For this exercise we take 8 crystals of four elements and tabulate their band gaps, values that were calculated with LDA using GPAW 26.7.0. The crystal structures used here had been relaxed beforehand with another method, r2SCAN. Note that the column for the mean atomic mass comes from the formula alone and not from the calculations. The band gaps here were calculated with LDA, which usually gives values smaller than measured ones. We should add that calculations like these do not establish that all of the crystals can be made. Some of them exist only on paper.

```
crystal	structure	mean atomic mass (u)	band gap (eV)
Si5GePbC5	Cm	40	0.00
CuGeSN	P6_3mc	46	0.00
GaInAg2S4	I-42m	66	0.23
Sr2ScTaO6	P4/mmm	50	1.26
Ge6Te3Se2S	C2/m	84	0.22
ZnIn4CdSe8	C2	91	0.78
HfZnCu2S4	I-42m	62	1.17
ZnCdPb2As4	I-4	111	0.00
```

The band gap does not follow the mean atomic mass in any obvious way here.